### Table of maximum gap near the Fermi level, defect formation energy and maximum atomic spin moment for point defects in crystals that contain rubidium

Calculations with PBE in GPAW were carried out for 12 point defects in crystals that contain rubidium, and the resulting maximum gap near the Fermi level, defect formation energy and maximum atomic spin moment are tabulated below.

```
crystal    crystal structure                                                                    defect  max. gap near the Fermi level (eV)  defect formation energy (eV)  max. spin moment of an atom (μB)
RbF                rock salt                                               F vacancy, cell of 31 atoms                               4.577                         0.727                              0.02
RbBiF6                   R-3  F interstitial, +2% biaxial strain in the (0001) plane, cell of 25 atoms                               5.025                         0.866                              0.38
Cs3RbCl4                Cmmm                                         Cl interstitial, cell of 33 atoms                               3.394                         0.962                              0.23
CsRbCl2O6                R3m                                Cl vacancy (site 2 of 2), cell of 29 atoms                               2.594                         1.163                              0.27
Rb2TeCl6               Fm-3m                                         Cl interstitial, cell of 37 atoms                               1.684                         1.191                              0.23
RbFeTe2                 C2/c                                              Te vacancy, cell of 31 atoms                               0.336                         1.568                              2.90
RbI                rock salt                                               I vacancy, cell of 31 atoms                               3.195                         3.658                              0.01
CsRbTeBr6              F-43m                                              Te vacancy, cell of 35 atoms                               1.103                         3.790                              0.51
RbNiCl3             P6_3/mmc                                              Rb vacancy, cell of 29 atoms                               0.997                         4.057                              1.36
CsRbClF                 P4mm                                              Cl vacancy, cell of 31 atoms                               3.938                         4.363                              0.01
Rb2SnF6                  P-3                                               F vacancy, cell of 26 atoms                               3.048                         4.506                              0.26
RbMgF3      cubic perovskite                                               F vacancy, cell of 34 atoms                               5.155                         6.627                              0.04
```

Crystals with a larger maximum gap near the Fermi level tend to have a smaller maximum atomic spin moment. The F interstitial in RbBiF6 does not follow this tendency. Compared with the I vacancy in RbI, it has the larger maximum gap near the Fermi level (5.025 eV against 3.195 eV), but the larger maximum atomic spin moment (0.38 μB against 0.01 μB). Crystals that contain tellurium, 3 in number, have a mean maximum atomic spin moment of 1.21 μB. For the others the mean is 0.29 μB.